**Transverse speed of sound, Young's modulus and mean nearest-neighbour distance across a set of crystals that contain calcium**

Listed below are transverse speed of sound, Young's modulus and mean nearest-neighbour distance of 17 crystals that contain calcium. Every value was calculated with MACE-MPA-0 using MACE.

| crystal | transverse speed of sound (km/s) | Young's modulus (GPa) | mean nearest-neighbour distance (Å) |
|---|---|---|---|
| CaCdAsI (Pmm2) | 1.11 | 13.16 | 2.77 |
| CsRbCa2Y2Te6 (C2/m) | 1.37 | 20.44 | 3.14 |
| CaZnO2 (Cmmm) | 2.05 | 43.28 | 2.07 |
| Ca2YInSe5 (Cmc2_1) | 1.93 | 45.47 | 2.77 |
| Ca2Zn2CdO5 (R3m) | 2.10 | 52.83 | 2.10 |
| CaZn2CdO4 (Amm2) | 2.09 | 57.02 | 2.06 |
| Ca4BiAs (I4mm) | 2.46 | 57.93 | 3.14 |
| Ca2CdC3N6 (C2/m) | 2.80 | 63.40 | 1.54 |
| CaSO3 (Pnma) | 3.13 | 71.44 | 1.72 |
| Ca2SiCO6 (R32) | 3.24 | 72.97 | 1.62 |
| Ca5CdO6 (Cm) | 2.94 | 78.38 | 2.30 |
| CaZn4Cu (Cmmm) | 2.41 | 85.92 | 2.67 |
| Ca6SiCO2 (Fm-3m) | 4.00 | 100.00 | 2.53 |
| SrCaAu4O8 (I-4) | 2.12 | 103.01 | 2.11 |
| Ca4SeO3 (Pm-3m) | 4.07 | 135.99 | 2.62 |
| CaLu2CrO6 (R-3) | 2.77 | 138.65 | 2.03 |
| BaCaHf2O6 (Pmm2) | 3.16 | 185.72 | 2.17 |

Of the crystals in the table, Ca4SeO3 has the highest transverse speed of sound, 4.07 km/s, and CaCdAsI the lowest transverse speed of sound, 1.11 km/s. A tendency is clear: where the Young's modulus is higher, the transverse speed of sound is mostly higher too. SrCaAu4O8 runs against this: its Young's modulus is higher than that of CaSO3 (103.01 GPa against 71.44 GPa), yet its transverse speed of sound, 2.12 km/s, is lower than the 3.13 km/s of CaSO3. Likewise, CaLu2CrO6 has a higher Young's modulus than Ca2SiCO6 (138.65 GPa vs. 72.97 GPa), and still the transverse speed of sound of CaLu2CrO6, 2.77 km/s, is lower than that of Ca2SiCO6, 3.24 km/s.